Shear moduli across crystals of space group P4/mmm

For this table we took 17 crystals of space group P4/mmm and ran r2SCAN+rVV10 calculations in the unnamed plane-wave code to get their shear moduli. Unlike the other columns, the mean atomic mass needed no calculation, since the formula fixed it.

```json
[
  {"crystal": "SnPbTe2", "mean atomic mass (u)": 145.3, "shear modulus (GPa)": 29.21},
  {"crystal": "AgAu", "mean atomic mass (u)": 152.4, "shear modulus (GPa)": 32.66},
  {"crystal": "CdPbS2", "mean atomic mass (u)": 95.9, "shear modulus (GPa)": 33.10},
  {"crystal": "Cd2SeS", "mean atomic mass (u)": 84.0, "shear modulus (GPa)": 37.87},
  {"crystal": "CaPd5Se", "mean atomic mass (u)": 93.0, "shear modulus (GPa)": 41.71},
  {"crystal": "BaMg4Si3", "mean atomic mass (u)": 39.9, "shear modulus (GPa)": 48.11},
  {"crystal": "TiAl", "mean atomic mass (u)": 37.4, "shear modulus (GPa)": 79.80},
  {"crystal": "MnAl", "mean atomic mass (u)": 41.0, "shear modulus (GPa)": 88.77},
  {"crystal": "ZrTiPb2O6", "mean atomic mass (u)": 64.9, "shear modulus (GPa)": 95.17},
  {"crystal": "Ca2ZrTiO6", "mean atomic mass (u)": 31.5, "shear modulus (GPa)": 102.23},
  {"crystal": "Sr2ZrTiO6", "mean atomic mass (u)": 41.0, "shear modulus (GPa)": 110.02},
  {"crystal": "Mg3ZnO4", "mean atomic mass (u)": 25.3, "shear modulus (GPa)": 120.49},
  {"crystal": "MgHfAl2O6", "mean atomic mass (u)": 35.3, "shear modulus (GPa)": 133.01},
  {"crystal": "HfAl2SnO6", "mean atomic mass (u)": 44.7, "shear modulus (GPa)": 134.99},
  {"crystal": "SrHfAl2O6", "mean atomic mass (u)": 41.6, "shear modulus (GPa)": 151.18},
  {"crystal": "CaHfAl2O6", "mean atomic mass (u)": 36.9, "shear modulus (GPa)": 152.06},
  {"crystal": "Ti2CN", "mean atomic mass (u)": 30.4, "shear modulus (GPa)": 213.95}
]
```

We saw shear modulus run against mean atomic mass in the main, so that a higher mean atomic mass usually went with a lower shear modulus. One exception was HfAl2SnO6 against TiAl. HfAl2SnO6 had the higher mean atomic mass (44.7 u against 37.4 u), yet its shear modulus was higher, 134.99 GPa against 79.80 GPa. For shear modulus, the range ran from 29.21 GPa for SnPbTe2 up to 213.95 GPa for Ti2CN.